Table of distance to the site's neighbours and substitution energy, calculated with PBE in VASP 6.6.1, covering 9 point defects in crystals that contain tantalum.

\begin{tabular}{lrrrr}
\hline
crystal & crystal structure & defect & mean distance to neighbours (Å) & substitution energy (eV) \\
\hline
TaNbP2 & P-6m2 & Hf-doped, cell of 36 atoms & 2.59 & -0.18 \\
Ta4C3 & R3m & N-doped, cell of 28 atoms & 2.21 & -0.62 \\
ZrTaC2 & R-3m & Ti-doped, cell of 28 atoms & 2.24 & -0.33 \\
Ta & bcc & Nb-doped, cell of 32 atoms & 2.86 & -0.02 \\
TaSiC2 & P-4m2 & N-doped, cell of 32 atoms & 2.00 & -1.46 \\
TaSe2 & – & Bi-doped, sheet, cell of 36 atoms & 3.05 & 1.82 \\
TaAlSiC & R3m & Sb-doped, cell of 28 atoms & 3.01 & 0.57 \\
TiTaC2 & P4/mmm & Zr-doped, cell of 32 atoms & 2.25 & -0.02 \\
TaNbN & P31m & O-doped, cell of 27 atoms & 2.18 & -0.45 \\
\hline
\end{tabular}

Bi-doped TaSe2 has the largest distance to the site's neighbours, at 3.05 Å. N-doped TaSiC2 has the smallest, at 2.00 Å. In crystals whose distance to the site's neighbours is larger, the substitution energy is mostly higher. Compare Hf-doped TaNbP2 with Zr-doped TiTaC2: Hf-doped TaNbP2 has the larger distance to the site's neighbours (2.59 Å against 2.25 Å) but the lower substitution energy (-0.18 eV against -0.02 eV).

Defects are neutral. Energies refer to atoms exchanged with the pure elements.